I calculated the volume per atom and maximum zone-centre phonon frequency without LO shift of 7 crystals that contain yttrium with MACE-MPA-0+D3(BJ), using MACE 0.3.16, and collected the results in the table below.

```
crystal    structure  volume per atom (Å³)  max. phonon at Γ, no LO shift (cm⁻¹)
Y2GaInSe6      P-6m2                  27.2                                 228.2
Sr2YFeO6       Fm-3m                  13.3                                 665.3
Y2GaInO6       P-6m2                  13.5                                 700.5
YMgGaO4         I4mm                  11.5                                 758.0
LuYGa2O6       I-42m                  10.9                                 763.2
LaYAl2O6       P-3m1                  12.6                                 850.7
KYSi2O6        I-42m                   9.4                                 876.7
```

The volume per atom ranges from 9.4 Å³ for KYSi2O6 up to 27.2 Å³ for Y2GaInSe6. Most crystals with a larger volume per atom come out with a lower maximum zone-centre phonon frequency without LO shift. Against this tendency, the maximum zone-centre phonon frequency without LO shift of Y2GaInO6 (700.5 cm⁻¹) is higher than that of Sr2YFeO6 (665.3 cm⁻¹), although Y2GaInO6 has a larger volume per atom (13.5 Å³ against 13.3 Å³).